Calculated minimum direct gap, ionisation energy and electron affinity of sheets that contain oxygen

Calculations with r2SCAN+rVV10 in VASP 6.6.1 have now been completed for 7 sheets that contain oxygen, and the table presents the resulting minimum direct gap, ionisation energy and electron affinity. Structural relaxation had been carried out in advance with r2SCAN+D3(BJ), and the resulting geometries were used as given.

```
crystal           form  minimum direct gap (eV)  ionisation energy (eV)  electron affinity (eV)
SnO           4 layers                      2.0                    4.33                   3.957
Tl2O          2 layers                      1.1                    4.97                   3.857
Ge3Sb2O9      2 layers                      4.2                    5.89                   1.996
AlHO2         2 layers                      5.2                    5.97                   0.810
As2O3         3 layers                      4.0                    6.21                   2.200
SbAsO4        2 layers                      3.9                    6.73                   2.802
ZrMo2O8   single layer                      3.8                    9.19                   5.486
```

- Of the crystals in the table, AlHO2 has the largest minimum direct gap, at 5.2 eV, and Tl2O the smallest, at 1.1 eV.
- On the whole, minimum direct gap and electron affinity move in opposite directions across the table, although individual crystals depart from this.
- This does not hold for ZrMo2O8 and Tl2O. The minimum direct gap is 3.8 eV for ZrMo2O8 and 1.1 eV for Tl2O, while the electron affinity is 5.486 eV and 3.857 eV, so the electron affinity of ZrMo2O8 is larger.